**Crystals of space group R-3m: minimum direct gap and mean nearest-neighbour distance**

Given: the minimum direct gap and mean nearest-neighbour distance of 11 crystals of space group R-3m, as calculated with LDA in CP2K 2026.2. The mean atomic mass follows directly from the formula and is not a calculated value.

```
crystal  minimum direct gap (eV)  mean nearest-neighbour distance (Å)  mean atomic mass (u)
ZrSn3S8                     0.42                                 2.55                    59
KTlO2                       1.16                                 2.40                    69
AgBiS2                      0.96                                 2.72                    95
Sc3NO3                      1.74                                 2.04                    28
NaBiS2                      1.38                                 2.82                    74
KBiS2                       1.58                                 2.89                    78
Ca2IN                       2.32                                 2.65                    55
KLaTe2                      1.81                                 3.25                   108
YTlS2                       2.18                                 2.81                    89
Mg2AsBr                     0.57                                 2.72                    51
Sc3InN4                     1.55                                 2.23                    38
```

Where the mean atomic mass is higher, the mean nearest-neighbour distance tends to be larger as well. The tendency does not hold for KTlO2 against Mg2AsBr. With a mean atomic mass of 69 u against 51 u, KTlO2 still has a mean nearest-neighbour distance of 2.40 Å, which is smaller than the 2.72 Å of Mg2AsBr.